Densities of crystals of two elements

The following table gives densities for 8 crystals of two elements, as calculated by the unnamed code at the r2SCAN level. The mean atomic mass is not a calculated result. It follows from the chemical formula.

| crystal | structure | density (g/cm³) | mean atomic mass (u) |
|---|---|---|---|
| Si3N4 | I-43d | 3.5 | 20.04 |
| Be5Te | P3 | 3.0 | 28.78 |
| Si2Sn | cubic Laves | 5.2 | 58.29 |
| Zr2N | rutile | 6.7 | 65.48 |
| MoSn | WC type | 9.5 | 107.33 |
| AgI | zinc blende | 5.5 | 117.39 |
| BiP | rock salt | 8.1 | 119.98 |
| ScBi | rock salt | 7.8 | 126.97 |

Crystals with a higher mean atomic mass tend to have a higher density. ScBi and MoSn do not follow this tendency. The mean atomic mass of ScBi is higher (126.97 u vs. 107.33 u), yet its density is lower than that of MoSn (7.8 g/cm³ vs. 9.5 g/cm³). Volume per atom: 27.1 Å³ for ScBi, 18.7 Å³ for MoSn. This difference outweighs the heavier atoms of ScBi, which is therefore the less dense crystal. Density ranges from 3.0 g/cm³ for Be5Te to 9.5 g/cm³ for MoSn.